# Mean nearest-neighbour distance and formation energy for a set of crystals that contain bismuth

For this exercise I calculated the mean nearest-neighbour distance and formation energy of 14 crystals that contain bismuth with r2SCAN, running the unnamed code, and collected the results in the table below. The mean atomic mass in the table is not a result of the calculations. It follows from the formula alone.

| crystal | mean nearest-neighbour distance (Å) | mean atomic mass (u) | formation energy (eV/atom) |
|---|---|---|---|
| NaBi2 (cubic Laves) | 3.5067 | 146.98 | -0.1355 |
| TlBi (CsCl type) | 3.4256 | 206.68 | 0.1356 |
| ZnBi2 (I4/mmm) | 3.0236 | 161.11 | 0.2221 |
| SnBiSbTe4 (P2) | 2.9301 | 137.12 | -0.1287 |
| MgGeBi2 (I-42d) | 2.7855 | 128.72 | 0.0406 |
| Ba2PbBiS6 (C2/m) | 2.7590 | 88.32 | -1.0496 |
| GeBi2Te2Se2 (Imm2) | 2.7473 | 129.10 | -0.1631 |
| Ga2BiSb (R3m) | 2.6816 | 117.55 | -0.1207 |
| InNi2Bi (P4mm) | 2.5568 | 110.30 | 0.1694 |
| Bi2SeO2 (I4/mmm) | 2.5133 | 105.79 | -1.0467 |
| Cu4Bi3SbS8 (Pm) | 2.3575 | 78.71 | -0.3672 |
| Cu2BiSbS4 (Pmn2_1) | 2.3478 | 73.26 | -0.3567 |
| AlGaBiN (Pmm2) | 2.1622 | 79.92 | -0.0983 |
| LiBiO3 (R-3c) | 1.9452 | 52.78 | -1.3092 |

- Of all entries, NaBi2 has the largest mean nearest-neighbour distance, at 3.5067 Å, and LiBiO3 the smallest, at 1.9452 Å.
- A higher mean atomic mass tends to come with a larger mean nearest-neighbour distance here, although the pattern is not strict.
- Not every pair fits. The mean nearest-neighbour distance of Ga2BiSb is smaller than that of Ba2PbBiS6 (2.6816 Å against 2.7590 Å), although the mean atomic mass of Ga2BiSb is higher (117.55 u against 88.32 u).

Calculations of this kind do not tell us whether all of these crystals can be made, and some of them exist only on paper.